Comparing volume per atom and band gap across crystals of space group Pmm2 that contain oxygen

To get a feel for how such data can be read, we start from a table of 9 crystals of space group Pmm2 that contain oxygen. Their volume per atom and band gap were calculated with PBE in CP2K. Keep in mind that this kind of calculation does not show whether all of these crystals can be made. Some of them are known only from theory.

```
crystal	volume per atom (Å³)	band gap (eV)
BaHf2PbO6	14.585	3.5
CaHf2PbO6	14.125	3.2
SrTi2PbO6	13.806	2.2
LaNbPb2O6	18.348	1.9
Sr2ScTaO6	13.574	1.5
ZrHfNb2O8	11.136	0.0
Zr2HfNbO8	11.215	0.0
TaFePb2O6	13.343	0.0
ZrHf2VO8	10.881	0.0
```

The volume per atom and the band gap generally go up together here: where the volume per atom is larger, the band gap is usually larger too. An exception can be found in LaNbPb2O6 and CaHf2PbO6. With 18.348 Å³, LaNbPb2O6 has a larger volume per atom than CaHf2PbO6 with 14.125 Å³, yet its band gap (1.9 eV) is smaller than the band gap of CaHf2PbO6 (3.2 eV). If we separate the crystals that contain zirconium from the others, we find a mean band gap of 0.0 eV for these 3 and 2.0 eV for the remaining ones.